This entry collects the mean nearest-neighbour distance and band gap of 12 crystals of space group Cm. The values are results of PBE calculations performed with Quantum ESPRESSO. Whether each of these crystals can actually be prepared is not established by such calculations. Some are known only as theoretical structures.

<table>
<tr><th>crystal</th><th>mean nearest-neighbour distance (Å)</th><th>band gap (eV)</th></tr>
<tr><td>LuGa2InO6</td><td>1.96</td><td>2.01</td></tr>
<tr><td>ScAlIn2N4</td><td>2.02</td><td>1.23</td></tr>
<tr><td>Al5In2As6P</td><td>2.48</td><td>0.99</td></tr>
<tr><td>CsK3Se6</td><td>2.81</td><td>0.73</td></tr>
<tr><td>GeSn3O8</td><td>1.95</td><td>0.50</td></tr>
<tr><td>Y2In3BN6</td><td>2.00</td><td>0.39</td></tr>
<tr><td>In2Cd3GeO8</td><td>2.06</td><td>0.34</td></tr>
<tr><td>Cd6Te3Se2S</td><td>2.70</td><td>0.28</td></tr>
<tr><td>In3PN2</td><td>2.25</td><td>0.00</td></tr>
<tr><td>B2SbN</td><td>1.70</td><td>0.00</td></tr>
<tr><td>AlInSbN</td><td>2.03</td><td>0.00</td></tr>
<tr><td>B3PN2</td><td>1.51</td><td>0.00</td></tr>
</table>

Averaged over the 3 crystals that contain oxygen, the band gap amounts to 0.95 eV. For the others, the average is 0.40 eV. Within this set of crystals, the mean nearest-neighbour distance shows no evident dependence on the band gap.